The table below lists the ionisation energy, band gap and electron affinity of 15 films that contain tin, all calculated with r2SCAN in GPAW.

```
crystal          crystal structure              film  ionisation energy (eV)  band gap (eV)  electron affinity (eV)
GeSn(10-10)               wurtzite  11.2 Å, H-capped                   4.500          0.730                     3.8
CdSnP2(110)                  I-42d             6.3 Å                   5.495          0.752                     4.7
SnPbTeSe(100)               P4/nmm             8.8 Å                   4.526          0.770                     3.8
GeSnTe2(010)                    Cm             8.6 Å                   4.854          0.866                     4.0
Ge2SnN4(010)                P2_1/m             6.4 Å                   6.204          0.947                     5.3
GeSnSb2Te5(010)                 Cm             6.2 Å                   4.641          0.952                     3.7
GeSnTeSe(11-20)                R3m             4.2 Å                   4.942          1.089                     3.9
ZnSnAs2(110)                 I-42d             4.1 Å                   5.347          1.146                     4.2
SnO2(110)                   rutile            10.1 Å                   7.567          1.284                     6.3
Sn3TeSe2(11-20)              P-3m1             4.4 Å                   4.913          1.291                     3.6
SnPb4S5(010)                  Immm             5.8 Å                   4.448          1.762                     2.7
SiSn(11-20)               wurtzite   6.3 Å, H-capped                   5.198          2.241                     3.0
SnC(110)               zinc blende   5.4 Å, H-capped                   4.817          2.590                     2.2
HfSnO4(110)                 I4_1md             9.6 Å                   8.157          3.022                     5.1
Cs2SnCl6(111)                Fm-3m            12.4 Å                   7.142          3.370                     3.8
```

There is a general tendency for the ionisation energy to be higher in crystals whose electron affinity is larger. GeSn(10-10) and SiSn(11-20) go against this: GeSn(10-10) has the larger electron affinity of the two (3.8 eV against 3.0 eV), yet its ionisation energy is lower (4.500 eV against 5.198 eV). SnPbTeSe(100) and Sn3TeSe2(11-20) likewise depart from the tendency, since SnPbTeSe(100) has the larger electron affinity (3.8 eV versus 3.6 eV) while its ionisation energy of 4.526 eV is lower than the 4.913 eV found for Sn3TeSe2(11-20). Of all the crystals in the table, HfSnO4(110) shows the highest ionisation energy (8.157 eV) and SnPb4S5(010) the lowest (4.448 eV).